## Crystals of the WC type with their calculated c-axis thermal expansion coefficient at 300 K and density

Listed are 21 crystals of the WC type and their c-axis thermal expansion coefficient at 300 K and density. The calculations used PET-OMAD-S and were carried out in UPET 0.3.1.

```
crystal,c-axis thermal expansion coefficient at 300 K (×10⁻⁶/K),density (g/cm³)
LiPd,9.50,6.98
CuRu,14.92,10.82
LiMg,34.96,1.24
CuPt,13.20,16.02
MoC,4.99,8.82
CuIr,13.82,16.38
TaC,8.49,14.15
WP,9.04,12.53
NbN,3.71,8.32
VSe,9.22,7.27
NbC,9.75,7.69
YTe,12.86,6.35
WSi,-13.89,12.08
TiS,7.76,4.64
IrRu,8.76,17.83
WN,-1.81,16.25
CdPt,14.61,15.21
MgPt,13.18,11.43
LiIr,25.71,12.59
VN,7.61,6.47
TiSe,7.33,6.39
```

The c-axis thermal expansion coefficient at 300 K is largest for LiMg, at 34.96 ×10⁻⁶/K, and smallest for WSi, at -13.89 ×10⁻⁶/K. The c-axis thermal expansion coefficient at 300 K does not follow the density in any consistent way here. The mean c-axis thermal expansion coefficient at 300 K is 23.39 ×10⁻⁶/K for the 3 crystals that contain lithium and 7.97 ×10⁻⁶/K for all others.